For 6 crystals that contain tantalum, the table lists refractive index at 193 nm, onset of strong absorption, reflectance at 589 nm and minimum direct gap. These are calculated values, obtained with r2SCAN in VASP.

```
crystal     structure  refractive index at 193 nm  onset of absorption above 10 per μm (eV)  reflectance at 589 nm (%)  minimum direct gap (eV)
LaTaSn2O6       Fm-3m                         1.4                                      2.86                       25.1                      1.6
K2TaNbO6          R3m                         1.4                                      3.50                       16.6                      2.6
Ba2TaBiO6         R-3                         1.9                                      3.60                       16.7                      2.9
CaTa2Bi2O9     I4/mmm                         2.3                                      4.06                       17.6                      3.2
TaNbAl2O8          P2                         1.9                                      4.25                       14.7                      4.0
TaNbIn2O8          P2                         2.1                                      4.38                       14.8                      4.1
```

The minimum direct gap is largest for TaNbIn2O8, at 4.1 eV, and smallest for LaTaSn2O6, at 1.6 eV. Sorted by minimum direct gap, the crystals stand in precisely the order they take when sorted by onset of strong absorption. If you take the 3 crystals that contain niobium, their mean minimum direct gap comes to 3.6 eV, against 2.6 eV for the remainder.